**Computed density and lattice parameter a for crystals of the Cu3Au type that contain gallium**

The table below lists the density and lattice parameter a of 11 crystals of the Cu3Au type that contain gallium, as calculated with PET-OMAD-S in UPET 0.3.1. The mean atomic mass is not a calculated result. It follows directly from the chemical formula.

| crystal | density (g/cm³) | mean atomic mass (u) | a (Å) |
|---|---|---|---|
| Nb3Ga | 8.61 | 87 | 4.07 |
| Ti3Ga | 5.66 | 53 | 3.97 |
| GaPt3 | 18.51 | 164 | 3.89 |
| LiGa3 | 5.66 | 54 | 3.99 |
| TaGa3 | 10.34 | 98 | 3.97 |
| LuGa3 | 8.94 | 96 | 4.15 |
| Ga3Rh | 8.88 | 78 | 3.88 |
| ZrGa3 | 7.49 | 75 | 4.05 |
| GaAu3 | 16.42 | 165 | 4.06 |
| ScGa3 | 6.38 | 64 | 4.05 |
| YGa3 | 6.64 | 75 | 4.21 |

The lattice parameter a ranges from 3.88 Å for Ga3Rh to 4.21 Å for YGa3. No clear relation between lattice parameter a and density is apparent in this table. Despite closely similar values of lattice parameter a (4.07 Å for Nb3Ga, 4.06 Å for GaAu3), the density is 8.61 g/cm³ for Nb3Ga and 16.42 g/cm³ for GaAu3.